# Computed data for crystals that contain copper: volume per atom, formation energy and density

We calculated the volume per atom, formation energy and density of 15 crystals that contain copper with PBEsol in VASP. The table collects the results. Mean atomic masses are obtained from the formulas alone and are not results of the calculations.

| crystal | volume per atom (Å³) | formation energy (eV/atom) | density (g/cm³) | mean atomic mass (u) |
|---|---|---|---|---|
| VCu3Te4 (P-43m) | 24.44 | -0.2036 | 6.39 | 94 |
| Co5CuTe8 (F-43m) | 20.50 | -0.1976 | 7.98 | 99 |
| Cu2AuPdSn4 (Pmm2) | 19.77 | -0.2184 | 9.51 | 113 |
| Cu2SnS3 (Imm2) | 19.56 | -0.3682 | 4.84 | 57 |
| Cu2AgAuSn2 (P4/mmm) | 17.73 | -0.0555 | 10.45 | 112 |
| Mn2NiCuSb2 (P-4m2) | 17.19 | -0.0159 | 7.66 | 79 |
| Hf2Al3Cu (Cm) | 16.63 | -0.4041 | 8.34 | 84 |
| Sc3Cu2AuSi3 (Amm2) | 15.72 | -0.7642 | 6.38 | 60 |
| ScCuSi (P-62m) | 15.12 | -0.7188 | 5.00 | 46 |
| NiCuSn (I4/mmm) | 14.42 | -0.1522 | 9.25 | 80 |
| Cu3Au (R-3m) | 13.14 | 0.0649 | 12.25 | 97 |
| ScCuSn2O6 (Amm2) | 13.11 | -1.6136 | 5.60 | 44 |
| Li2CuP (Heusler) | 11.94 | -0.3001 | 3.77 | 27 |
| Ti2NbCo8Cu (Pmm2) | 11.57 | -0.2119 | 8.65 | 60 |
| NaNb2CuO6 (R3) | 11.32 | -2.2733 | 5.40 | 37 |

In general, the volume per atom is larger for crystals whose mean atomic mass is higher. Cu3Au runs against this tendency: its mean atomic mass is higher than that of Cu2SnS3 (97 u vs. 57 u), but its volume per atom is smaller (13.14 Å³ vs. 19.56 Å³). The volume per atom ranges from 11.32 Å³ for NaNb2CuO6 to 24.44 Å³ for VCu3Te4.